### Crystals of space group P-6m2 that contain tin and their calculated lattice parameter a, density of states near the Fermi level and density

Calculations with PBEsol in ABINIT 10.8.3 give the lattice parameter a, density of states near the Fermi level and density for the 7 crystals of space group P-6m2 that contain tin in the table below. The mean atomic mass is not a result of the calculations. It follows directly from the formula of each crystal.

```
crystal    mean atomic mass (u)  a (Å)  DOS within 0.2 eV of the Fermi level (states/eV per atom)  density (g/cm³)
MgInAu2Sn                   130   4.40                                                      0.354            9.829
InAgAu2Sn                   147   4.28                                                      0.346           11.220
InCdAu2Sn                   148   4.41                                                      0.352           10.914
Au2PdSn                     155   4.12                                                      0.477           12.672
AgAu2Sn                     155   4.21                                                      0.501           12.166
InAu2HgSn                   166   4.39                                                      0.379           12.050
Au2SnBi                     180   4.46                                                      0.450           12.505
```

Crystals with a higher density of states near the Fermi level mostly have a higher density as well. One exception: MgInAu2Sn has a higher density of states near the Fermi level than InAgAu2Sn (0.354 states/eV per atom against 0.346 states/eV per atom), while its density is lower (9.829 g/cm³ against 11.220 g/cm³). Splitting the table in two, we find a mean density of states near the Fermi level of 0.358 states/eV per atom for the 4 crystals that contain indium and of 0.476 states/eV per atom for the rest.